We ran AM05 calculations in ABINIT for 7 crystals of two elements. The table shows the resulting densities of states near the Fermi level. The structures used here come from an earlier relaxation with PBE, which is another method. The mean atomic mass is not a calculated result. It follows from the formula.

| crystal | structure | mean atomic mass (u) | DOS within 0.2 eV of the Fermi level (states/eV per atom) |
|---|---|---|---|
| NaBi | P4/mmm | 116.0 | 0.4 |
| TcN | zinc blende | 55.5 | 0.6 |
| SrN2 | I4/mmm | 38.5 | 0.5 |
| W2B | I4/mcm | 126.2 | 0.6 |
| TcN | rock salt | 55.5 | 1.0 |
| TcN | NiAs type | 55.5 | 0.7 |
| CaN2 | I4/mmm | 22.7 | 0.5 |

- TcN (rock salt) has the highest density of states near the Fermi level in the table, with 1.0 states/eV per atom. NaBi has the lowest density of states near the Fermi level, with 0.4 states/eV per atom.
- We find no clear link between density of states near the Fermi level and mean atomic mass in this data.
- Group the crystals by whether they contain technetium. The 3 that do have a mean density of states near the Fermi level of 0.8 states/eV per atom. Those that do not have a mean of 0.5 states/eV per atom.